# Band gaps across crystals of two elements

The rows hold 20 crystals of two elements. Their band gaps are calculated values, obtained with G0W0@PBEsol in VASP. Before these calculations, each structure was relaxed with r2SCAN. The mean atomic mass was not computed. It is read off the chemical formula.

```json
[
  {"crystal": "NaBr (rock salt)", "mean atomic mass (u)": 51.45, "band gap (eV)": 6.7},
  {"crystal": "NaH (rock salt)", "mean atomic mass (u)": 12.00, "band gap (eV)": 6.0},
  {"crystal": "HfO2 (fluorite)", "mean atomic mass (u)": 70.16, "band gap (eV)": 5.3},
  {"crystal": "MgSe (NiAs type)", "mean atomic mass (u)": 51.64, "band gap (eV)": 3.6},
  {"crystal": "TiO2 (P4_2/mnm)", "mean atomic mass (u)": 26.62, "band gap (eV)": 3.2},
  {"crystal": "Ba2S3 (I4_1md)", "mean atomic mass (u)": 74.17, "band gap (eV)": 3.0},
  {"crystal": "AlP (wurtzite)", "mean atomic mass (u)": 28.98, "band gap (eV)": 2.8},
  {"crystal": "HgSe (P3_121)", "mean atomic mass (u)": 139.78, "band gap (eV)": 1.6},
  {"crystal": "ZrS2 (P4_2/nmc)", "mean atomic mass (u)": 51.78, "band gap (eV)": 1.5},
  {"crystal": "WO3 (P4/nmm)", "mean atomic mass (u)": 57.96, "band gap (eV)": 1.2},
  {"crystal": "Si11Ge (Cm)", "mean atomic mass (u)": 31.80, "band gap (eV)": 0.8},
  {"crystal": "Si5Ge (P3m1)", "mean atomic mass (u)": 35.51, "band gap (eV)": 0.8},
  {"crystal": "SiGe5 (P3m1)", "mean atomic mass (u)": 65.21, "band gap (eV)": 0.7},
  {"crystal": "Mg3Sb2 (P-3m1)", "mean atomic mass (u)": 63.29, "band gap (eV)": 0.6},
  {"crystal": "Cr2Al (I4/mmm)", "mean atomic mass (u)": 43.66, "band gap (eV)": 0.0},
  {"crystal": "HfBe2 (P6/mmm)", "mean atomic mass (u)": 65.50, "band gap (eV)": 0.0},
  {"crystal": "CoSi2 (fluorite)", "mean atomic mass (u)": 38.37, "band gap (eV)": 0.0},
  {"crystal": "Mn3Fe (Cu3Au type)", "mean atomic mass (u)": 55.16, "band gap (eV)": 0.0},
  {"crystal": "CuPd (CsCl type)", "mean atomic mass (u)": 84.98, "band gap (eV)": 0.0},
  {"crystal": "ScSe (rock salt)", "mean atomic mass (u)": 61.96, "band gap (eV)": 0.0}
]
```

In this table the mean atomic mass neither rises nor falls with the band gap in any clear way.